Below are 6 crystals of space group R32 that contain fluorine with their band gap and lattice parameter a, as calculated in VASP 6.6.1 with PBEsol.

| crystal | band gap (eV) | a (Å) |
|---|---|---|
| KBe2BO3F2 | 6.16 | 4.43 |
| RbBe2BO3F2 | 6.07 | 4.45 |
| CsBe2BO3F2 | 6.06 | 4.47 |
| KMg2BO3F2 | 4.41 | 4.89 |
| KZn2BO3F2 | 3.39 | 4.92 |
| KCd2BO3F2 | 2.20 | 5.17 |

The largest lattice parameter a in the table belongs to KCd2BO3F2 (5.17 Å), the smallest lattice parameter a to KBe2BO3F2 (4.43 Å). If you sort the table by lattice parameter a, you get the sorting by band gap turned upside down, all the way through. Here is a series where one element moves down its group: KBe2BO3F2 4.43 Å, RbBe2BO3F2 4.45 Å, CsBe2BO3F2 4.47 Å. The lattice parameter a rises at every step. The 3 crystals that contain beryllium have a mean lattice parameter a of 4.45 Å, the others one of 4.99 Å.